### Calculated distance to the site's neighbours, substitution energy and change in volume per atom for point defects in crystals that contain aluminium

This entry collects distance to the site's neighbours, substitution energy and change in volume per atom of 13 point defects in crystals that contain aluminium. We calculated everything with LDA, using Quantum ESPRESSO.

| crystal | crystal structure | defect | mean distance to neighbours (Å) | substitution energy (eV) | change in volume (%) |
|---|---|---|---|---|---|
| Sc2AlInN4 | P2/m | Sr-doped, −0.5% biaxial strain in the (001) plane, cell of 32 atoms | 2.31 | 5.8 | 1.649 |
| Sc2AlInO6 | R3 | Ge-doped, cell of 40 atoms | 1.92 | 5.2 | 1.080 |
| TiAlRu2 | Heusler | Cd-doped, cell of 32 atoms | 2.67 | 2.9 | 1.210 |
| GaAlN2 | P3m1 | Ge-doped, cell of 36 atoms | 1.90 | 2.7 | 1.106 |
| GaAl3As4 | R3m | Cd-doped, cell of 32 atoms | 2.56 | 1.5 | 0.906 |
| AlNi | CsCl type | In-doped, cell of 32 atoms | 2.55 | 1.5 | 1.712 |
| Al2InAsN2 | I-4m2 | Fe-doped, cell of 30 atoms | 2.02 | 0.9 | -2.580 |
| Al2SbAs | R3m | Cd-doped, cell of 28 atoms | 2.65 | 0.8 | 0.731 |
| Al3InC3 | P-6m2 | Tl-doped, cell of 28 atoms | 2.12 | 0.5 | 0.299 |
| TiAl2 | I4_1/amd | Zn-doped, cell of 24 atoms | 2.76 | 0.3 | -0.507 |
| Al2AsP | P-4m2 | S-doped, cell of 32 atoms | 2.42 | -0.3 | -1.246 |
| AlCu3 | Fm-3m | Pt-doped, cell of 32 atoms | 2.53 | -1.1 | 1.238 |
| ScAlInN3 | P3m1 | O-doped, cell of 24 atoms | 2.20 | -2.0 | -0.018 |

Zn-doped TiAl2 comes out with the largest distance to the site's neighbours, 2.76 Å. The smallest distance to the site's neighbours belongs to Ge-doped GaAlN2, at 1.90 Å. There is no obvious pattern linking distance to the site's neighbours to substitution energy among these crystals. Mean distance to the site's neighbours: 2.11 Å for the 5 crystals that contain indium, 2.50 Å for all others.

The defect energies listed are for neutral defects, with the pure elements as the source and sink of atoms.